Calculated degree of spin polarisation near the Fermi level, net spin moment per atom and formation energy of crystals that contain iodine

We calculate the degree of spin polarisation near the Fermi level, net spin moment per atom and formation energy of 7 crystals that contain iodine with PBEsol in Quantum ESPRESSO 7.5, and the table below gives the results.

```
crystal         degree of spin polarisation (%)  net moment per atom (μB)  formation energy (eV/atom)
FeBiI (Pmn2_1)                            48.18                     0.577                      0.0970
NaTiIN (R3m)                               9.93                     0.216                     −0.8454
Mn3Sn2IN (R3m)                            44.24                     0.726                      0.0546
Fe2AsI (R3m)                              15.14                     1.086                      0.1817
Co3Sn2IN (R3m)                            20.43                     0.137                      0.0676
Fe2AsI (P-6m2)                            45.06                     1.067                      0.1660
KTiPI (R3m)                               91.46                     0.250                     −0.8092
```

In this table, net spin moment per atom and degree of spin polarisation near the Fermi level show no clear relation. We split the table into the 3 crystals that contain nitrogen and the others. The mean degree of spin polarisation near the Fermi level is 24.87 % for the first group and 49.96 % for the second. KTiPI has the highest degree of spin polarisation near the Fermi level in the table, 91.46 %, and NaTiIN has the lowest degree of spin polarisation near the Fermi level, 9.93 %.